Using Quantum ESPRESSO, we computed the maximum gap near the Fermi level, distance to the site's neighbours and change in volume per atom of 15 point defects in crystals that contain nitrogen at the PBEsol level. The results are listed in the table.

| crystal | crystal structure | defect | max. gap near the Fermi level (eV) | mean distance to neighbours (Å) | change in volume (%) |
|---|---|---|---|---|---|
| Sn3N4 | P6_3/m | Ge-doped, cell of 28 atoms | 0.2 | 2.386 | 4.7 |
| ScN | P6_3/mmc | Ga-doped, cell of 32 atoms | 0.5 | 2.136 | -1.0 |
| YSc2InN4 | R3m | 25% Mg, −2.4% biaxial strain in the (0001) plane | 0.5 | 2.275 | 0.1 |
| YSc2In2N5 | I4mm | 25% Ti | 0.6 | 2.256 | -0.6 |
| Sc3InN4 | R-3m | O-doped, cell of 32 atoms | 0.6 | 2.311 | -0.1 |
| AlBPN | P3m1 | Zn-doped, cell of 36 atoms | 0.8 | 1.974 | 2.5 |
| AlN | zinc blende | As-doped, cell of 32 atoms | 1.4 | 2.258 | 5.4 |
| GaN | wurtzite | C-doped, −0.75% biaxial strain in the (0001) plane, cell of 36 atoms | 1.8 | 1.944 | 0.5 |
| CaCd2C3N6 | C2/m | 16.7% O | 1.9 | 1.214 | 8.1 |
| ScInN2 | R-3m | Cd-doped, cell of 28 atoms | 1.9 | 2.359 | 1.3 |
| GaAlN2 | Pmn2_1 | Zn-doped, cell of 32 atoms | 2.7 | 2.003 | 0.2 |
| Al3BN4 | P-42m | Be-doped, +2.4% biaxial strain in the (001) plane, cell of 32 atoms | 2.8 | 1.840 | -1.5 |
| AlB2N3 | I-4m2 | Si-doped, cell of 30 atoms | 3.0 | 1.751 | -0.7 |
| SiGeN2O | Cm | 25% Al | 3.2 | 1.823 | 3.7 |
| BN | wurtzite | 6.25% C | 4.5 | 1.578 | 0.9 |

In general, the maximum gap near the Fermi level decreases as the distance to the site's neighbours increases, so that a larger distance to the site's neighbours mostly goes with a smaller maximum gap near the Fermi level. This trend is not without exceptions. Cd-doped ScInN2 has a larger distance to the site's neighbours than Ga-doped ScN (2.359 Å against 2.136 Å), yet its maximum gap near the Fermi level is larger (1.9 eV against 0.5 eV). A further exception concerns SiGeN2O with 25% Al and CaCd2C3N6 with 16.7% O: SiGeN2O with 25% Al has the larger distance to the site's neighbours (1.823 Å against 1.214 Å), yet its maximum gap near the Fermi level of 3.2 eV is larger than the 1.9 eV found for CaCd2C3N6 with 16.7% O. Of all entries, the distance to the site's neighbours is largest for Ge-doped Sn3N4, at 2.386 Å, and smallest for CaCd2C3N6 with 16.7% O, at 1.214 Å.